Status of the electron affinity and minimum direct gap calculations for films that contain aluminium

I have now computed electron affinity and minimum direct gap for 9 films that contain aluminium with PBEsol+D3(BJ), running GPAW, and the results are collected in the following table. I did not relax the structures in this step. They come from an earlier relaxation with PBE.

```
crystal          crystal structure    film  electron affinity (eV)  minimum direct gap (eV)
Al2InAs3(010)                 Imm2   6.2 Å                    5.01                    0.728
AlInAs2(11-20)                 R3m   8.4 Å                    4.01                    1.212
GaAlN2(11-20)                 P3m1   4.8 Å                    3.97                    1.546
CaAl2Ge2(11-20)              P-3m1   4.2 Å                    3.62                    0.910
AlGa2As3(100)                 Imm2   4.1 Å                    3.56                    1.882
AlH3(11-20)                   R-3c   4.5 Å                    3.44                    2.922
Li2AlGaO4(010)                C2/m   7.2 Å                    3.31                    2.553
AlN(10-10)                wurtzite  10.8 Å                    3.06                    2.704
Al2BN3(100)                 Cmc2_1  13.4 Å                    2.00                    2.987
```

- Of the crystals in the table, Al2InAs3(010) has the largest electron affinity (5.01 eV) and Al2BN3(100) the smallest electron affinity (2.00 eV).
- I see a general tendency for a larger electron affinity to go with a smaller minimum direct gap.
- The trend fails for AlInAs2(11-20) and CaAl2Ge2(11-20). AlInAs2(11-20) leads in electron affinity, 4.01 eV to 3.62 eV, and yet its minimum direct gap of 1.212 eV is larger than the 0.910 eV of CaAl2Ge2(11-20).
- CaAl2Ge2(11-20) and AlGa2As3(100) have nearly the same electron affinity (3.62 eV and 3.56 eV), yet their minimum direct gap differs clearly, at 0.910 eV against 1.882 eV.
- Among the crystals that contain arsenic, 3 in all, the electron affinity averages 4.19 eV, against 3.23 eV for the others.